# Computed values of electron affinity, minimum direct gap and ionisation energy for films with (001) faces

The following table holds calculated electron affinity, minimum direct gap and ionisation energy for 14 films with (001) faces. The calculations used r2SCAN and were run in VASP 6.6.1.

| crystal | crystal structure | film | electron affinity (eV) | minimum direct gap (eV) | ionisation energy (eV) |
|---|---|---|---|---|---|
| Ge2SnO6(001) | C2/c | 7.9 Å | 5.89 | 1.70 | 7.472 |
| GeO2(001) | P4_12_12 | 10.8 Å | 5.59 | 2.75 | 8.337 |
| NaIO4(001) | I4_1/a | 5.7 Å | 5.51 | 3.14 | 8.655 |
| RuS2(001) | Pa-3 | 8.4 Å | 4.04 | 1.09 | 5.111 |
| CsI3(001) | Pnma | 15.7 Å | 4.04 | 2.19 | 6.215 |
| AlAs(001) | Pa-3 | 7.0 Å | 3.82 | 2.37 | 5.861 |
| CaMoO4(001) | I4_1/a | 5.7 Å | 3.63 | 4.04 | 7.673 |
| YNbO4(001) | P2/c | 7.9 Å | 3.47 | 4.14 | 7.487 |
| PbS(001) | rock salt | 14.8 Å | 3.35 | 1.09 | 4.444 |
| SiGe(001) | C2/c | 4.8 Å, H-capped | 2.93 | 2.22 | 5.070 |
| SrHfO3(001) | Pnma | 8.6 Å | 1.93 | 4.05 | 5.982 |
| CsBaI3(001) | Pnma | 10.1 Å | 1.61 | 4.19 | 5.783 |
| AlN(001) | rock salt | 6.1 Å | 1.26 | 3.75 | 5.006 |
| NaH(001) | rock salt | 11.9 Å | 0.56 | 4.56 | 4.414 |

- The electron affinity and the ionisation energy mostly rise together: crystals with a larger electron affinity usually show a higher ionisation energy.
- Compare RuS2(001) and YNbO4(001): the first has the larger electron affinity, 4.04 eV against 3.47 eV, but its ionisation energy is lower, 5.111 eV against 7.487 eV.
- The comparison of PbS(001) with CsBaI3(001) gives one more exception. The electron affinity is larger for PbS(001) (3.35 eV) than for CsBaI3(001) (1.61 eV), whereas PbS(001)'s ionisation energy of 4.444 eV is lower than the 5.783 eV found for CsBaI3(001).
- A mean electron affinity of 4.80 eV is found for the 3 crystals that contain germanium, compared with 3.02 eV for the rest.